For 14 crystals that contain titanium, the Debye temperature and shear modulus have been calculated with PET-OMat-S, using UPET. The results are collected in the table below.

\begin{tabular}{lrr}
\hline
crystal & elastic Debye temperature (K) & shear modulus (GPa) \\
\hline
Ti5CN4 (C2/m) & 879 & 169 \\
Ti2CoCu (Pm) & 272 & 24 \\
TiTa3Co8 (P3m1) & 405 & 94 \\
TiV2Fe3 (P-3m1) & 416 & 59 \\
Ti6NbCu4Mo (Pmmm) & 318 & 36 \\
TiAlCoAg (Pmmm) & 355 & 46 \\
Zr3TiCo4Sb4 (P-43m) & 394 & 78 \\
Ca2TiRuO6 (P4/mmm) & 607 & 79 \\
TiMo2 (I4/mmm) & 356 & 60 \\
Ti4AlSi4Ge3 (C2) & 546 & 84 \\
HfTiN2 (P-3m1) & 537 & 124 \\
MgTi2CoO6 (R3) & 623 & 73 \\
TiTaAlW (P4mm) & 353 & 81 \\
TiCo8W3 (P3m1) & 417 & 102 \\
\hline
\end{tabular}

The values of shear modulus are bounded by those of Ti5CN4 and Ti2CoCu, at 169 GPa and 24 GPa respectively. The table shows a tendency for Debye temperature and shear modulus to increase together, though not without exceptions. The comparison of TiV2Fe3 with TiTaAlW runs against this tendency. Although the Debye temperature of TiV2Fe3 is higher, at 416 K compared with 353 K, its shear modulus of 59 GPa is lower than the 81 GPa of TiTaAlW.